## Calculated mean nearest-neighbour distance and density for crystals that contain lanthanum

For this comparison I took 7 crystals that contain lanthanum and calculated their mean nearest-neighbour distance and density with SevenNet-l3i5, using SevenNet 0.13.0.

| crystal | mean nearest-neighbour distance (Å) | density (g/cm³) |
|---|---|---|
| LaSO (Cmce) | 2.304 | 5.27 |
| LaNbSiGeO8 (I-4m2) | 1.799 | 5.07 |
| LaYSi2O7 (C2/m) | 1.769 | 4.23 |
| La2MgMoO6 (R-3) | 2.126 | 6.30 |
| LaIn2BO6 (R32) | 1.848 | 6.03 |
| LaSe (rock salt) | 3.052 | 6.36 |
| LaInSb (I4_1md) | 3.078 | 6.47 |

Of all the crystals in the table, LaInSb has the highest density, 6.47 g/cm³. The lowest density, 4.23 g/cm³, belongs to LaYSi2O7. Crystals with a larger mean nearest-neighbour distance mostly turn out to have a higher density as well. The tendency does not hold for LaSO compared with La2MgMoO6. Although the mean nearest-neighbour distance of LaSO is larger (2.304 Å against 2.126 Å), its density, 5.27 g/cm³, is lower than the 6.30 g/cm³ of La2MgMoO6.